### Table: minimum optical phonon frequency, Poisson's ratio and transverse speed of sound of crystals of space group Pmm2

The table below lists the minimum optical phonon frequency, Poisson's ratio and transverse speed of sound of 9 crystals of space group Pmm2, all calculated with EAM in LAMMPS.

```
crystal      min. optical phonon at Γ (cm⁻¹)  Poisson's ratio  transverse speed of sound (km/s)
TiAlAg6                                   67            0.364                               1.9
FeCoNiPt                                  73            0.370                               2.0
Fe5Ni4AgPt2                               77            0.401                               1.6
CoAg3                                     80            0.346                               2.0
NiCu2Pt                                   85            0.349                               2.1
FeCo2Pt                                   97            0.398                               1.8
FeCo2Pd                                  102            0.370                               2.2
CoNi2Pd                                  105            0.345                               2.3
FeCo2Ni                                  116            0.346                               2.6
```

- Crystals with a higher transverse speed of sound mostly had a higher minimum optical phonon frequency as well.
- Against this tendency, the minimum optical phonon frequency of FeCoNiPt (73 cm⁻¹) was lower than that of FeCo2Pt (97 cm⁻¹), even though FeCoNiPt had the higher transverse speed of sound (2.0 km/s against 1.8 km/s).
- The series FeCo2Ni 116 cm⁻¹, FeCo2Pd 102 cm⁻¹, FeCo2Pt 97 cm⁻¹ showed the minimum optical phonon frequency falling at each step down the group.